### Table of volume per atom and density for elemental crystals

Using the unnamed code with PBEsol, we computed the volume per atom and density of 11 elemental crystals. The results are listed in the table.

| crystal | structure | volume per atom (Å³) | density (g/cm³) |
|---|---|---|---|
| Ba | P6_3/mmc | 57.76 | 3.95 |
| Ba | P4/mmm | 55.38 | 4.12 |
| Sr | Pm-3m | 52.73 | 2.76 |
| Sr | Pm-3n | 52.45 | 2.77 |
| Te | Fmmm | 33.91 | 6.25 |
| Y | Pm-3m | 32.48 | 4.55 |
| Cl | diamond | 31.48 | 1.87 |
| Al | diamond | 26.97 | 1.66 |
| In | C2/c | 25.61 | 7.45 |
| Ti | Fmmm | 17.89 | 4.44 |
| B | Fmmm | 6.67 | 2.69 |

The volume per atom and the density did not appear to be related in any clear way. The density was found by dividing the mean atomic mass by the volume per atom. With the mass in u and the volume in Å³, the result was multiplied by 1.6605 to give g/cm³. Of all the crystals in the table, In had the highest density (7.45 g/cm³), and Al had the lowest density (1.66 g/cm³).